Calculated here with r2SCAN in VASP: gap between filled and empty levels and defect formation energy of 17 point defects in crystals that contain tin, one row per crystal.

| crystal | crystal structure | defect | gap between filled and empty levels (eV) | defect formation energy (eV) |
|---|---|---|---|---|
| SnPbSeS | Pmm2 | Pb-on-Sn antisite, cell of 32 atoms | 0.0 | -0.54 |
| Si5Ge4Sn3 | P3m1 | Ge-on-Sn antisite (site 3 of 3), cell of 36 atoms | 0.0 | -0.34 |
| Zr2Sn2SeS7 | Cm | Sn interstitial, cell of 25 atoms | 0.0 | -0.24 |
| Si8GeSn3 | P31m | Ge-on-Si antisite (next to 1 Ge, 2 Si and 1 Sn), cell of 36 atoms | 0.0 | -0.13 |
| KSnAs | P6_3mc | Li interstitial, cell of 25 atoms | 0.0 | 0.60 |
| SnTe | rock salt | Cu interstitial, cell of 33 atoms | 0.0 | 1.43 |
| Si9GeSn2 | P31m | Cu interstitial, cell of 37 atoms | 0.0 | 1.44 |
| Cd2SnO4 | Pbam | Ti interstitial, cell of 29 atoms | 0.1 | 1.80 |
| PbSnS2 | Amm2 | Pb vacancy, cell of 23 atoms | 0.0 | 2.07 |
| MgSn2Pb2Se5 | Imm2 | Se-on-Pb antisite (site 2 of 2), cell of 30 atoms | 0.5 | 2.07 |
| Cu4SnP10 | R3m | P vacancy (site 4 of 4), cell of 29 atoms | 0.0 | 2.23 |
| Cu2HgSnSe4 | I-42m | Se-on-Sn antisite, cell of 32 atoms | 0.1 | 2.38 |
| Cd3Cu2Sn3O8 | C2 | O vacancy (next to 1 Cu and 1 Sn), cell of 31 atoms | 0.6 | 3.30 |
| Si3SnC4 | P-43m | Si-on-C antisite, cell of 64 atoms | 1.3 | 3.31 |
| Ti2SnPb3O9 | Cm | O vacancy (site 2 of 6), cell of 44 atoms | 2.4 | 3.67 |
| SnSiO4 | P2_1 | O vacancy (site 2 of 4), cell of 23 atoms | 3.4 | 3.76 |
| Si4Ge5Sn | I-4m2 | Si interstitial, cell of 31 atoms | 0.0 | 4.31 |

The highest defect formation energy in the table belongs to the Si interstitial in Si4Ge5Sn (4.31 eV), the lowest defect formation energy to the Pb-on-Sn antisite in SnPbSeS (-0.54 eV). Crystals with a higher defect formation energy tend to have a larger gap between filled and empty levels as well, though not in every case. Compared with the Se-on-Pb antisite in MgSn2Pb2Se5, the Si interstitial in Si4Ge5Sn has a higher defect formation energy, 4.31 eV against 2.07 eV, and nevertheless a smaller gap between filled and empty levels, 0.0 eV against 0.5 eV. The 4 crystals that contain oxygen have a mean defect formation energy of 3.13 eV, against 1.43 eV for the rest. Defect energies are for neutral defects, with atoms exchanged with the pure elements.